This table collects calculated maximum zone-centre phonon frequency without LO shift, density and mean nearest-neighbour distance for 14 crystals that contain lithium. The method throughout is PET-OMat-S+D3(BJ), and the program is UPET.

```
crystal               max. phonon at Γ, no LO shift (cm⁻¹)  density (g/cm³)  mean nearest-neighbour distance (Å)
Li2ZrSO6 (R3)                                       850.26             4.21                               1.7739
Li3NbO4 (Pnma)                                      848.86             3.22                               1.8953
Li8SnO6 (R-3)                                       665.00             3.49                               1.9044
Li8HfO6 (R-3)                                       702.68             4.26                               1.9092
Li8PbO6 (R-3)                                       638.82             4.39                               1.9134
Li2TaSbO6 (R3)                                      848.14             6.54                               1.9661
LiNbO3 (C2/m)                                       736.81             4.08                               1.9980
LiAlC (half-Heusler)                                602.19             2.67                               2.1021
LiInC (half-Heusler)                                391.89             5.77                               2.3209
LiGa2AgS4 (I-42m)                                   430.52             3.93                               2.3332
LiAlBr4 (P-4m2)                                     317.20             4.04                               2.4827
LiAlI4 (P-4m2)                                      320.23             4.53                               2.6869
RbLiSe (P4/nmm)                                     358.38             3.73                               2.8883
LiInBi8Te14 (P2/m)                                  241.05             7.68                               3.0473
```

As a rule, crystals with a higher maximum zone-centre phonon frequency without LO shift have a smaller mean nearest-neighbour distance, though the tendency is not strict. Li2TaSbO6 and Li8SnO6 show an exception. The maximum zone-centre phonon frequency without LO shift is higher for Li2TaSbO6 (848.14 cm⁻¹, against 665.00 cm⁻¹ for Li8SnO6), yet the mean nearest-neighbour distance of Li2TaSbO6 is larger: 1.9661 Å against 1.9044 Å. A mean maximum zone-centre phonon frequency without LO shift of 755.80 cm⁻¹ is found for the 7 crystals that contain oxygen, against 380.21 cm⁻¹ for all other crystals in the table. Whether all of these crystals can be prepared is not something these calculations can answer. Some are known only from calculations.